**Calculated density, mean nearest-neighbour distance and minimum optical phonon frequency for crystals that contain vanadium**

For 7 crystals that contain vanadium, the density, mean nearest-neighbour distance and minimum optical phonon frequency were calculated with SevenNet-l3i5, using SevenNet. The results are collected in the table that follows.

```
crystal              density (g/cm³)  mean nearest-neighbour distance (Å)  min. optical phonon at Γ (cm⁻¹)
VSi2 (Fddd)                     4.65                               2.4820                              158
ZrVMo2 (P2/m)                   8.32                               2.6544                              106
V2Ni (antifluorite)             6.25                               2.4019                              102
NbVWSi6 (P2)                    6.64                               2.5227                               97
VAlO4 (P6_3mc)                  1.81                               1.7328                              -35
Nb4VN5 (I4/m)                   7.73                               2.1230                              -68
YVSi2O8 (I-4m2)                 4.04                               1.7321                             -261
```

Crystals with a larger mean nearest-neighbour distance tend, on the whole, to have a higher minimum optical phonon frequency as well. The tendency does not hold everywhere. For ZrVMo2, the mean nearest-neighbour distance is 2.6544 Å, above the 2.4820 Å of VSi2, but the minimum optical phonon frequency of ZrVMo2, 106 cm⁻¹, is lower than that of VSi2, 158 cm⁻¹. The spread in minimum optical phonon frequency is bounded by YVSi2O8, at -261 cm⁻¹, and VSi2, at 158 cm⁻¹. A negative entry among the phonon frequencies above should be read as an imaginary frequency. Such a frequency shows that the crystal is not stable in the arrangement considered here.